**Table of maximum atomic spin moment, density of states near the Fermi level and degree of spin polarisation near the Fermi level for crystals that contain oxygen**

The following table gathers 10 crystals that contain oxygen, together with their maximum atomic spin moment, density of states near the Fermi level and degree of spin polarisation near the Fermi level as calculated at the LDA level in VASP. All calculations start from structures that were relaxed with PBE in a previous step. The mean atomic mass is included for comparison. It follows from the formula rather than from any calculation.

\begin{tabular}{lrrrr}
\hline
crystal & max. spin moment of an atom (μB) & mean atomic mass (u) & DOS within 0.2 eV of the Fermi level (states/eV per atom) & degree of spin polarisation (\%) \\
\hline
FeCO3 (R-3c) & 3.573 & 23 & 1.106 & 100.0 \\
TaVO4 (Cmmm) & 1.679 & 49 & 0.610 & 90.8 \\
TiVO4 (Cmmm) & 0.891 & 27 & 0.512 & 89.1 \\
FeNi2SbO6 (R3) & 1.438 & 39 & 0.512 & 87.6 \\
TiVO4 (I-4m2) & 0.833 & 27 & 0.565 & 86.1 \\
Sr2NbRuO6 (I4/m) & 0.753 & 47 & 0.381 & 61.8 \\
NbRuPb2O6 (I4/m) & 0.747 & 70 & 0.385 & 59.7 \\
FeRuBi2O6 (R3) & 3.534 & 67 & 0.781 & 15.8 \\
Sc2CuPbO6 (P-6m2) & 0.066 & 46 & 0.340 & 11.3 \\
La2CoSnO6 (Fm-3m) & 0.105 & 55 & 0.196 & 1.8 \\
\hline
\end{tabular}

There is a general tendency in the table for the maximum atomic spin moment to increase as the density of states near the Fermi level increases. Contrary to this tendency, TiVO4 (I-4m2) has a higher density of states near the Fermi level than FeNi2SbO6 (0.565 states/eV per atom against 0.512 states/eV per atom), while its maximum atomic spin moment is smaller (0.833 μB against 1.438 μB). Of all the crystals here, FeCO3 has the largest maximum atomic spin moment (3.573 μB), while Sc2CuPbO6 has the smallest (0.066 μB).